Table of maximum atomic spin moments for crystals that contain cobalt

The table lists the maximum atomic spin moments of 12 crystals that contain cobalt, calculated with BLYP in SIESTA. All calculations use crystal structures relaxed previously with PBEsol. The mean atomic mass is taken from the formula rather than from the calculations.

```
crystal              max. spin moment of an atom (μB)  mean atomic mass (u)
Co3Cu3Pt2 (P-4m2)                                 1.7                 94.70
CoNi2PtMo4 (P4/mmm)                               0.8                 94.40
Fe2CoPd5 (P4/mmm)                                 3.2                 87.84
CoNiPd2 (P3m1)                                    1.9                 82.62
FeCo6Pt (P4/mmm)                                  2.5                 75.57
NbFeCo3Cu3 (P-4m2)                                2.9                 64.52
CoNi (Fd-3m)                                      1.6                 58.81
CoNi (Imma)                                       1.6                 58.81
Fe2CoCu (I4/mmm)                                  2.6                 58.54
Fe2CoCu (P4/mmm)                                  2.5                 58.54
MnCoS (P4/nmm)                                    3.4                 48.64
Al3Co4 (I4/mmm)                                   1.2                 45.24
```

The largest maximum atomic spin moment in the table belongs to MnCoS, at 3.4 μB, and the smallest to CoNi2PtMo4, at 0.8 μB. Within this table, the mean atomic mass does not follow the maximum atomic spin moment in any clear way. Of the crystals, 4 contain nickel. Their mean maximum atomic spin moment is 1.5 μB, compared with 2.5 μB for the remainder.